### Computed mean nearest-neighbour distance and formation energy for crystals that contain arsenic

Listed here are 18 crystals that contain arsenic together with their mean nearest-neighbour distance and formation energy, which were computed with PET-MAD-S 1.6 using UPET 0.3.1.

```
crystal,structure,mean nearest-neighbour distance (Å),formation energy (eV/atom)
CsAsI4,Cmmm,3.02,-0.7798
K4AsF,R-3m,2.87,-1.1618
Cd3SbAs,Cmme,2.77,0.0198
Na3Sc3Ag6As4P2,P321,2.69,-0.6380
CdHgAsI,R3m,2.68,-0.2810
In6SbAs5,Pm,2.65,-0.3444
BaCu2As2,I4/mmm,2.63,-0.6268
LiPbAs,P4_2/mmc,2.63,-0.2604
In4AsP3,P3m1,2.57,-0.3650
Mg3SbAsP4,P-43m,2.56,-0.1828
AlIn2As3,P3m1,2.54,-0.4364
Ga3SbAs2,I-4m2,2.50,-0.3537
AlGa2InAs4,R3m,2.47,-0.4487
HfTl2As2S6,P-3,2.46,-0.7785
Al2InAsP2,P3m1,2.42,-0.5564
AlIn5SbAs3N2,P1,2.29,-0.1943
AlBSbAs,P1,2.25,0.0539
Al3B2As2N3,R3m,1.82,-0.4991
```

The mean nearest-neighbour distance is largest for CsAsI4, at 3.02 Å, and smallest for Al3B2As2N3, at 1.82 Å. No evident connection between the formation energy and the mean nearest-neighbour distance emerges from these data. Calculations of this kind do not show whether all of these crystals can actually be made, and some of them exist only on paper.